I calculated the density of states near the Fermi level and mean nearest-neighbour distance of 15 films that contain oxygen with r2SCAN, using VASP 6.6.1, and put the results in the table below.

| crystal | crystal structure | film | DOS within 0.2 eV of the Fermi level (states/eV per atom) | mean nearest-neighbour distance (Å) |
|---|---|---|---|---|
| InAuO2(10-10) | R-3m | 4.8 Å | 0.93 | 2.02 |
| Ti2NbWO8(001) | Immm | 6.8 Å | 0.93 | 1.91 |
| CuO(101) | P4_2/mmc | 7.6 Å | 0.69 | 1.86 |
| Ag3O4(010) | P2_1/c | 9.2 Å | 0.58 | 2.01 |
| RuO2(001) | rutile | 6.2 Å | 0.57 | 1.86 |
| Ba2IrO4(001) | I4/mmm | 6.6 Å | 0.52 | 2.25 |
| Ba2MoO4(001) | I4/mmm | 13.5 Å | 0.43 | 2.24 |
| TiRuO4(001) | P2_1/c | 7.3 Å | 0.42 | 1.88 |
| NbO2(100) | C2/m | 12.2 Å | 0.40 | 1.92 |
| VO2(001) | P4_2/mnm | 5.6 Å | 0.37 | 1.78 |
| IrWO4(010) | Cmmm | 10.0 Å | 0.36 | 1.96 |
| KLaNb2O6(100) | I-42m | 11.3 Å | 0.36 | 2.09 |
| TiWO4(100) | Pmn2_1 | 8.5 Å | 0.34 | 1.88 |
| TaAsO(010) | P2_1/c | 8.4 Å | 0.25 | 2.16 |
| TaO2(110) | I4_1/amd | 7.1 Å | 0.10 | 1.92 |

As far as I can tell, the mean nearest-neighbour distance doesn't follow the density of states near the Fermi level here, in either direction.